Here are the calculated mean nearest-neighbour distance and band gap of 11 crystals of three elements. Method: r2SCAN+rVV10, run in the unnamed plane-wave code.

| crystal | mean nearest-neighbour distance (Å) | band gap (eV) |
|---|---|---|
| Ga2Ni9Ge (P-3m1) | 2.4858 | 0.0 |
| V3Ga3P8 (P-6) | 2.3015 | 0.0 |
| SiPbSb2 (R3m) | 2.6638 | 0.0 |
| Zn6Se5S (C2/m) | 2.5793 | 0.0 |
| LiTaO3 (R3c) | 1.9320 | 4.4 |
| CaZnO2 (P-4m2) | 2.0615 | 1.4 |
| ZrNiSi4 (R-3m) | 2.3727 | 0.0 |
| Mg4Bi2O (I4/mmm) | 2.4139 | 0.3 |
| In2PN (P-3m1) | 2.4866 | 0.0 |
| MgSnSe2 (P-6m2) | 2.6118 | 0.0 |
| Te3H8C16 (P2_12_12_1) | 1.2829 | 2.1 |

Crystals with a larger band gap mostly have a smaller mean nearest-neighbour distance. The trend fails for Mg4Bi2O and V3Ga3P8. Mg4Bi2O has the larger band gap of the two, 0.3 eV against 0.0 eV. Still, its mean nearest-neighbour distance is larger, at 2.4139 Å against 2.3015 Å. SiPbSb2 has the largest mean nearest-neighbour distance, at 2.6638 Å. Te3H8C16 has the smallest mean nearest-neighbour distance, at 1.2829 Å.